Table of distance to the site's neighbours and change in volume per atom for point defects in crystals that contain nickel

The table lists the distance to the site's neighbours and change in volume per atom of 12 point defects in crystals that contain nickel. All values were calculated with PET-OMat-S in UPET.

```
crystal	crystal structure	defect	mean distance to neighbours (Å)	change in volume (%)
NiO	rock salt	6.25% Au	2.2746	2.8
Ti2Ni	antifluorite	Ag-doped, cell of 24 atoms	2.7222	2.8
Ni	fcc	6.25% W	2.5109	2.6
Ni2SiO4	spinel	Ge-doped, cell of 28 atoms	1.7940	1.8
Mg3NiF8	P2/m	12.5% O	2.0809	1.5
CoNi2PtSi4	Pm	12.5% Ga	2.5481	1.5
Fe5Co2Ni3	P4/mmm	20% Zn	2.5658	1.1
LaNi5	P6/mmm	3.33% Zn	2.4762	0.7
FeNiPdPt	Pmmm	25% Ga	2.7048	0.6
MnFe2Ni6Pt3	Pmm2	16.7% Li	2.6234	0.3
NiCu6Pt	P4/mmm	Fe-doped, cell of 32 atoms	2.5777	-0.9
NaNiO2	C2/m	25% N	1.9295	-2.5
```

Ag-doped Ti2Ni and FeNiPdPt with 25% Ga match closely in distance to the site's neighbours (2.7222 Å, 2.7048 Å). Yet the change in volume per atom of Ag-doped Ti2Ni is 2.8 %, while that of FeNiPdPt with 25% Ga is 0.6 %. Knowing the distance to the site's neighbours of a crystal here says little about its change in volume per atom.